The mean nearest-neighbour distance, density and formation energy below are computed values. We got them with PET-OMat-S in UPET, for 16 crystals that contain tantalum.

```
crystal      structure  mean nearest-neighbour distance (Å)  density (g/cm³)  formation energy (eV/atom)
Ta5VC3N3          Imm2                                2.073           12.331                     -0.6952
TaNbN2              Pm                                2.085           10.723                     -1.1189
Ta3Mo3N4          P4mm                                2.172           12.517                     -0.7615
TiTa2C3           Cmcm                                2.197           11.296                     -0.7754
Hf5TaN6           P2/m                                2.246           13.943                     -1.6640
TiTaAlC         P6_3mc                                2.321            7.794                     -0.6803
TaNiSiGe            Pm                                2.440            9.549                     -0.2462
TaCo3             R-3m                                2.501           12.369                     -0.2466
Ta2Be           I4/mcm                                2.537           13.782                     -0.1657
HfTa2Si2Ge4         P2                                2.641           10.033                     -0.3365
ZrHf2TaSi4        Pmm2                                2.676            8.842                     -0.4241
TaAlRu2        Heusler                                2.678           11.519                     -0.7216
Ta3Au            Pm-3n                                2.694           17.131                     -0.0580
TaNb3Bi2As2       Pmm2                                2.723           10.331                     -0.0482
Ti2TaW5         I4/mmm                                2.767           15.218                     -0.0190
ScTaPd6         P4/mmm                                2.781           11.372                     -0.6826
```

Now compare the formation energy with the mean nearest-neighbour distance. A higher formation energy mostly comes with a larger mean nearest-neighbour distance. Here's an exception. The formation energy of Ta2Be, -0.1657 eV/atom, is higher than the -0.6826 eV/atom of ScTaPd6. Even so, the mean nearest-neighbour distance of Ta2Be is smaller: 2.537 Å, where ScTaPd6 has 2.781 Å. The formation energy of Ta5VC3N3 is -0.6952 eV/atom. For ScTaPd6 it's -0.6826 eV/atom. Almost the same. But the mean nearest-neighbour distance is 2.073 Å for one and 2.781 Å for the other.